For 17 crystals of three elements, the density of states near the Fermi level and formation energy given below were calculated with PBE, using CP2K. The mean atomic mass given in the table derives from the formula alone.

| crystal | structure | DOS within 0.2 eV of the Fermi level (states/eV per atom) | mean atomic mass (u) | formation energy (eV/atom) |
|---|---|---|---|---|
| SrAl2Ge2 | P-3m1 | 0.116 | 57 | -0.378 |
| Ge3Sn2C3 | P3m1 | 0.127 | 61 | 0.738 |
| ZrHf3C4 | R-3m | 0.139 | 84 | -1.046 |
| CoNi2Si6 | Immm | 0.161 | 38 | -0.386 |
| NaLaGa8 | C2/m | 0.226 | 72 | -0.321 |
| Ni2PtSi6 | P-3m1 | 0.298 | 53 | -0.321 |
| LuTiN2 | P4/mmm | 0.326 | 63 | -1.678 |
| Hf3Ti2N5 | Immm | 0.393 | 70 | -1.790 |
| ZrTiSi | R3m | 0.480 | 56 | -0.276 |
| Zr3NiSi4 | Pm | 0.517 | 56 | -0.645 |
| TiIrSi2 | P4/mmm | 0.523 | 74 | -0.483 |
| W2SiC | R-3m | 0.665 | 102 | 0.091 |
| TaNb3P4 | Pm | 0.680 | 73 | -0.404 |
| TaCo2Ir | P4/mmm | 0.808 | 123 | -0.368 |
| Mn4CoNi5 | P4/mmm | 0.817 | 57 | -0.074 |
| Cu5Se2S3 | R3m | 0.868 | 57 | -0.183 |
| VNiSi | half-Heusler | 1.302 | 46 | -0.333 |

No clear relation between the density of states near the Fermi level and the formation energy is apparent in the table. The highest and lowest values of the density of states near the Fermi level are those of VNiSi (1.302 states/eV per atom) and SrAl2Ge2 (0.116 states/eV per atom).